**Table of crystals of three elements with minimum optical phonon frequency, shear modulus and band gap**

I computed minimum optical phonon frequency, shear modulus and band gap for 10 crystals of three elements with PBEsol, using Quantum ESPRESSO. The results are in the table. I took the mean atomic mass from the formula, not from the calculations.

```
crystal                min. optical phonon at Γ (cm⁻¹)  mean atomic mass (u)  shear modulus (GPa)  band gap (eV)
Na3AsSe4 (I-43m)                                  54.3                    57                  7.4          0.370
Zn3CdSe4 (Cm)                                     37.9                    78                 23.3          0.929
In3BSb4 (P-43m)                                   36.5                   105                 24.1          0.000
TaGaCu2 (Heusler)                                153.0                    94                 28.5          0.000
CaCd2As2 (P-3m1)                                  63.3                    83                 31.5          0.244
Zn4SeS3 (P-43m)                                   80.7                    55                 32.9          1.789
ZrPdSn (half-Heusler)                            176.7                   105                 61.9          0.505
Y2Sc3N5 (Immm)                                   140.4                    38                141.9          0.000
NiW2B2 (Immm)                                    160.9                    90                209.1          0.000
GaB2N3 (Imm2)                                    277.6                    22                227.5          2.769
```

The shear modulus ranges from 7.4 GPa for Na3AsSe4 to 227.5 GPa for GaB2N3. The shear modulus and the minimum optical phonon frequency tend to rise together in this table.

In3BSb4 and Na3AsSe4 go against this. In3BSb4 has the higher shear modulus (24.1 GPa against 7.4 GPa), yet its minimum optical phonon frequency is lower: 36.5 cm⁻¹ against 54.3 cm⁻¹. The tendency fails likewise for Zn4SeS3 and TaGaCu2. Of the two, Zn4SeS3 has the higher shear modulus (32.9 GPa versus 28.5 GPa), but its minimum optical phonon frequency is lower, at 80.7 cm⁻¹ versus 153.0 cm⁻¹. 3 crystals contain boron. Their shear modulus averages 153.6 GPa, against 46.8 GPa for the remaining ones. PBEsol tends to give band gaps below the measured values.